The table lists the distance to the site's neighbours, maximum atomic spin moment and gap between filled and empty levels of 6 bromine-doped crystals, calculated with PBEsol in the unnamed plane-wave code.

```
crystal   crystal structure                      defect  mean distance to neighbours (Å)  max. spin moment of an atom (μB)  gap between filled and empty levels (eV)
SiO2                  I-42d  Br-doped, cell of 24 atoms                            2.410                              0.08                                      0.62
GeS2                  I-42d  Br-doped, cell of 48 atoms                            2.499                              0.11                                      0.15
GeO2               P4_12_12  Br-doped, cell of 24 atoms                            2.597                              0.15                                      0.28
HfO2                 P2_1/c  Br-doped, cell of 24 atoms                            2.539                              0.16                                      0.00
Ag3SeNO3                R3c  Br-doped, cell of 32 atoms                            1.903                              0.16                                      0.00
GeNi2O4              spinel  Br-doped, cell of 28 atoms                            2.348                              1.54                                      0.00
```

Crystals with a larger maximum atomic spin moment mostly have a smaller gap between filled and empty levels. Br-doped GeO2 and Br-doped GeS2 go against it. Although the maximum atomic spin moment of Br-doped GeO2 (0.15 μB) is larger than that of Br-doped GeS2 (0.11 μB), its gap between filled and empty levels (0.28 eV) is larger than the 0.15 eV of Br-doped GeS2.